**Survey of density and mean nearest-neighbour distance across crystals of space group Cmc2_1**

This section reports calculated density and mean nearest-neighbour distance for 10 crystals of space group Cmc2_1. All values come from MACE-MPA-0 calculations carried out in MACE 0.3.16.

\begin{tabular}{lrr}
\hline
crystal & density (g/cm³) & mean nearest-neighbour distance (Å) \\
\hline
NiRu3 & 11.38 & 2.6171 \\
WMo2N3 & 11.64 & 2.1658 \\
Y3ScO6 & 4.88 & 2.1477 \\
Hf3N2O3 & 8.94 & 2.0699 \\
Zn2CdO3 & 5.85 & 2.0319 \\
K2SiO3 & 2.45 & 1.9935 \\
MgTi2O5 & 3.54 & 1.9214 \\
Ti2N2O & 2.75 & 1.8738 \\
Li2GeO3 & 3.34 & 1.8288 \\
Al4CO4 & 2.70 & 1.8115 \\
\hline
\end{tabular}

There is a general tendency for the mean nearest-neighbour distance to be larger where the density is higher, although the pattern is not strict. An exception is Li2GeO3 compared with K2SiO3: although the density of Li2GeO3 is higher (3.34 g/cm³ against 2.45 g/cm³), its mean nearest-neighbour distance is smaller (1.8288 Å against 1.9935 Å). At 11.64 g/cm³, the density of WMo2N3 exceeds that of every other entry, and at 2.45 g/cm³, the density of K2SiO3 is below all the rest.